# Crystals of four elements compared by mean nearest-neighbour distance, formation energy and electron–phonon coupling constant

The table below gathers 15 crystals of four elements and gives their mean nearest-neighbour distance, formation energy and electron–phonon coupling constant, all calculated with r2SCAN in the unnamed plane-wave code.

| crystal | mean nearest-neighbour distance (Å) | formation energy (eV/atom) | electron–phonon coupling λ |
|---|---|---|---|
| SrCuAgGe2 (I-4m2) | 2.70 | −0.351 | 0.346 |
| TiTa2AlC2 (P6_3/mmc) | 2.27 | −0.807 | 0.285 |
| TiTaAlC (P6_3mc) | 2.31 | −0.766 | 0.211 |
| TiAlIrW (F-43m) | 2.68 | −0.393 | 0.736 |
| Zr3Al3NiCu2 (P-62m) | 2.57 | −0.577 | 0.277 |
| ZrTaAlC (P6_3mc) | 2.38 | −0.710 | 0.279 |
| SrCuPdGe2 (I-4m2) | 2.67 | −0.556 | 0.644 |
| ZrTaMoSi6 (P2) | 2.56 | −0.446 | 0.405 |
| Nb4VC2N3 (P-6m2) | 2.19 | −0.894 | 0.565 |
| TiAlWC (P-3m1) | 2.27 | −0.447 | 0.330 |
| ZrHfTi2N4 (Pmm2) | 2.18 | −1.802 | 0.403 |
| TiNbSi2Ge2 (F222) | 2.58 | −0.428 | 0.230 |
| TiAlMo2C2 (P6_3/mmc) | 2.23 | −0.562 | 0.581 |
| ZrTiTaSi6 (P2) | 2.59 | −0.484 | 0.272 |
| ZrTaNb2N4 (P3m1) | 2.21 | −1.427 | 0.272 |

TiTaAlC has the smallest electron–phonon coupling constant in the table (0.211), and TiAlIrW the largest (0.736). Comparing the formation energy with the electron–phonon coupling constant reveals no obvious pattern among these crystals. Among the 6 entries that contain tantalum, the mean electron–phonon coupling constant is 0.287, while for the others it is 0.457.

The calculations leave aside whether these crystals can all be synthesised, and indeed some of them are known only on paper.